### Results for films with (11-20) faces: work function, surface energy and density of states near the Fermi level

Below are 7 films with (11-20) faces with their work function, surface energy and density of states near the Fermi level, as calculated in GPAW 26.7.0 with PBEsol.

```
crystal           crystal structure   film  work function (eV)  surface energy (J/m²)  DOS within 0.2 eV of the Fermi level (states/eV per atom)
CuPtSn2(11-20)                P-3m1  4.1 Å                 4.3                  0.988                                                      0.392
InNi2AuBi(11-20)               P3m1  8.7 Å                 4.5                  1.057                                                      0.544
AlNi(11-20)                    P3m1  6.8 Å                 4.4                  1.552                                                      0.680
Ti(11-20)                    P6/mmm  9.0 Å                 4.5                  2.224                                                      1.523
MoB2(11-20)                  P6/mmm  4.5 Å                 5.3                  2.633                                                      0.602
Ta2AlC(11-20)                  R-3m  4.6 Å                 3.8                  2.767                                                      0.631
RhRu(11-20)                 WC type  8.1 Å                 4.6                  3.351                                                      1.672
```

There is a rough trend that the density of states near the Fermi level is higher where the surface energy is higher. MoB2(11-20) and AlNi(11-20) do not follow this. The surface energy of MoB2(11-20) is higher (2.633 J/m² versus 1.552 J/m²), but its density of states near the Fermi level of 0.602 states/eV per atom is lower than the 0.680 states/eV per atom of AlNi(11-20). Of all crystals in the table, RhRu(11-20) has the highest density of states near the Fermi level (1.672 states/eV per atom) and CuPtSn2(11-20) the lowest density of states near the Fermi level (0.392 states/eV per atom).